## Table: maximum atomic spin moments of crystals that contain sulfur

Runs in VASP with revTPSS gave the maximum atomic spin moments of the 6 crystals that contain sulfur listed in the table. Structures used here came from an earlier relaxation with rev-vdW-DF2. The mean atomic mass in the table was not calculated in these runs. It follows from the formula.

| crystal | structure | mean atomic mass (u) | max. spin moment of an atom (μB) |
|---|---|---|---|
| NbReSe2S2 | P-6m2 | 84 | 0.4 |
| VWSe2S2 | P3m1 | 76 | 0.8 |
| VW3SeS7 | P3m1 | 75 | 0.8 |
| ZrVSe2S2 | P-3m1 | 61 | 1.2 |
| Ni2SBr2O | Pmm2 | 54 | 0.6 |
| Ni2SCl2O | Pmm2 | 39 | 0.6 |

The largest maximum atomic spin moment in the table was found for ZrVSe2S2, at 1.2 μB. The smallest maximum atomic spin moment was that of NbReSe2S2, at 0.4 μB. The maximum atomic spin moment and the mean atomic mass did not follow each other in any clear way here. The mean maximum atomic spin moment was 0.9 μB among the 3 crystals that contain vanadium and 0.5 μB among the rest.